We look at 12 point defects in crystals that contain titanium. Their maximum gap near the Fermi level and maximum atomic spin moment were calculated with PBE. The code was CP2K 2026.2. Before these calculations, the structures had been relaxed with PBEsol.

| crystal | crystal structure | defect | max. gap near the Fermi level (eV) | max. spin moment of an atom (μB) |
|---|---|---|---|---|
| SrTiO3 | R3m | 25% V | 1.3 | 0.78 |
| TiSi2O6 | C222 | 16.7% N | 2.2 | 0.90 |
| Mg2TiSiO6 | R3 | Ga-doped, cell of 40 atoms | 3.3 | 0.10 |
| Ba2ZrTiO6 | Fm-3m | Ba vacancy, cell of 39 atoms | 2.5 | 0.00 |
| TiSi5N8 | Pm | S-doped, cell of 28 atoms | 2.0 | 0.74 |
| MgTiO3 | R-3 | 4.17% N | 2.0 | 0.86 |
| TiFe2PbO6 | R3 | Fe vacancy (site 1 of 2), cell of 39 atoms | 0.2 | 3.89 |
| TiSnO4 | F-43m | Al-doped, cell of 24 atoms | 3.7 | 0.20 |
| TiNiO3 | R-3 | Ni vacancy, cell of 39 atoms | 0.8 | 1.41 |
| TiSiO4 | F-43m | Sb-doped, cell of 24 atoms | 1.8 | 0.50 |
| ZrHfTi2O8 | Cmm2 | 12.5% P | 0.5 | 0.83 |
| Ba3ZrTi2O9 | P-3m1 | O interstitial, cell of 31 atoms | 1.4 | 1.33 |

The maximum gap near the Fermi level ranges from 0.2 eV for the Fe vacancy in TiFe2PbO6 to 3.7 eV for Al-doped TiSnO4. As a rule, a larger maximum atomic spin moment comes with a smaller maximum gap near the Fermi level. The rule is not strict. Compare TiSi2O6 with 16.7% N with SrTiO3 with 25% V. TiSi2O6 with 16.7% N has the larger maximum atomic spin moment: 0.90 μB against 0.78 μB. Its maximum gap near the Fermi level is larger, though: 2.2 eV against 1.3 eV.